The table below gives minimum optical phonon frequency, bulk modulus, shear modulus and maximum zone-centre phonon frequency without LO shift for 12 crystals of space group Cm. All values were obtained from PET-OMat-S calculations carried out in UPET.

```
crystal,min. optical phonon at Γ (cm⁻¹),bulk modulus (GPa),shear modulus (GPa),"max. phonon at Γ, no LO shift (cm⁻¹)"
NbBiSe4,41,14,6,248
ZnCdHg4S6,26,52,19,281
Al2Ga3Sb3P2,52,56,34,390
Ni3Sn2Sb2,86,98,42,237
Al3Ga2As3P2,83,69,42,410
YSc2AlIn2N6,76,126,44,659
Ge3C,62,85,54,846
Ga6AsN5,73,129,75,623
Si2GeSnC2,111,118,76,754
YInN2,93,150,83,546
GaB4P5,119,128,108,745
TiNb5C5,171,228,143,663
```

The highest minimum optical phonon frequency in the table belongs to TiNb5C5 (171 cm⁻¹), and the lowest to ZnCdHg4S6 (26 cm⁻¹). A higher shear modulus is mostly accompanied by a higher minimum optical phonon frequency in this set, though not in every case. Compared with Ni3Sn2Sb2, Ga6AsN5 has a higher shear modulus (75 GPa versus 42 GPa) but a minimum optical phonon frequency that is lower (73 cm⁻¹ versus 86 cm⁻¹), contrary to the general tendency. A mean minimum optical phonon frequency of 115 cm⁻¹ is found for the 3 crystals that contain carbon, compared with 72 cm⁻¹ for the rest.